## Crystals of space group Pm-3m: calculated maximum zone-centre phonon frequency without LO shift, density of states near the Fermi level and volume per atom

For 11 crystals of space group Pm-3m, the maximum zone-centre phonon frequency without LO shift, density of states near the Fermi level and volume per atom were calculated with PBE using CP2K 2026.2, and the values are given below.

| crystal | max. phonon at Γ, no LO shift (cm⁻¹) | DOS within 0.2 eV of the Fermi level (states/eV per atom) | volume per atom (Å³) |
|---|---|---|---|
| Sc3HfN4 | 534 | 0.146 | 11.424 |
| Ti4C3N | 591 | 0.224 | 10.027 |
| ZrHf3N4 | 528 | 0.320 | 11.663 |
| NbO | 482 | 0.379 | 12.650 |
| La3InN | 304 | 0.462 | 27.691 |
| Sc3InN | 456 | 0.493 | 17.842 |
| Sc3BBi | 487 | 0.548 | 20.573 |
| TaV3C4 | 724 | 0.557 | 9.658 |
| TlSn3N | 88 | 0.615 | 24.185 |
| Sc3InB | 436 | 0.942 | 20.578 |
| RhRu3N | 361 | 1.060 | 12.807 |

Where the maximum zone-centre phonon frequency without LO shift is higher, the volume per atom is mostly smaller. One exception is given by Sc3BBi, whose maximum zone-centre phonon frequency without LO shift (487 cm⁻¹) is higher than that of RhRu3N (361 cm⁻¹) while its volume per atom (20.573 Å³) is larger than that of RhRu3N (12.807 Å³). For TaV3C4 a maximum zone-centre phonon frequency without LO shift of 724 cm⁻¹ was obtained, the highest in the set, and for TlSn3N one of 88 cm⁻¹, the lowest. Although NbO and Sc3BBi have almost equal maximum zone-centre phonon frequencies without LO shift (482 cm⁻¹ and 487 cm⁻¹), their volumes per atom are clearly different, at 12.650 Å³ and 20.573 Å³.